The following volume per atom and formation energy of 7 crystals of space group Pmm2 come from calculations I ran in VASP with LDA.

```
crystal,volume per atom (Å³),formation energy (eV/atom)
ZrHf2GeO8,10.440,-3.3344
TiSnSO2,14.703,-1.9779
NbVCN,11.154,-0.8708
Zr2HfTiSi4,16.460,-0.5950
ZrHfTa2Si4,16.329,-0.3879
MgAg4Pt4Pb3,18.632,-0.0669
CoAg5Sn2,16.558,0.0809
```

On the whole, the volume per atom rises with the formation energy, though not for every pair. NbVCN and TiSnSO2 go against this: NbVCN has the higher formation energy of the two (-0.8708 eV/atom against -1.9779 eV/atom), yet its volume per atom is smaller (11.154 Å³ against 14.703 Å³). Of all entries, CoAg5Sn2 shows the highest formation energy (0.0809 eV/atom) and ZrHf2GeO8 the lowest (-3.3344 eV/atom).